# Calculated density, lattice parameter c and isotopically pure lattice thermal conductivity at 300 K for crystals of space group R-3m

Below are calculated values of the density, lattice parameter c and isotopically pure lattice thermal conductivity at 300 K for 8 crystals of space group R-3m. The method throughout was PET-MAD-S 1.6+D3(BJ), run in UPET. The column of mean atomic mass comes from the chemical formula, not from the calculations.

| crystal | density (g/cm³) | c (Å) | mean atomic mass (u) | lattice thermal conductivity at 300 K, single isotopes (W/(m K)) |
|---|---|---|---|---|
| NaCoO2 | 5.165 | 15.44 | 28.5 | 44.3 |
| LiAlO2 | 3.501 | 14.02 | 16.5 | 30.4 |
| BeTe | 4.862 | 20.81 | 68.3 | 20.1 |
| HfS2 | 5.900 | 17.89 | 80.9 | 12.8 |
| MgTe | 3.903 | 21.00 | 76.0 | 7.1 |
| ZnTe | 5.851 | 20.73 | 96.5 | 5.2 |
| CdCl2 | 4.112 | 17.46 | 61.1 | 2.7 |
| CdI2 | 5.701 | 20.52 | 122.1 | 1.2 |

The isotopically pure lattice thermal conductivity at 300 K is highest for NaCoO2 (44.3 W/(m K)) and lowest for CdI2 (1.2 W/(m K)). Taken across the table, the crystals with the higher mean atomic mass mostly show the lower isotopically pure lattice thermal conductivity at 300 K. It does not hold for HfS2 against CdCl2: mean atomic mass 80.9 u against 61.1 u, but isotopically pure lattice thermal conductivity at 300 K 12.8 W/(m K) against 2.7 W/(m K), so the isotopically pure lattice thermal conductivity at 300 K of HfS2 is higher.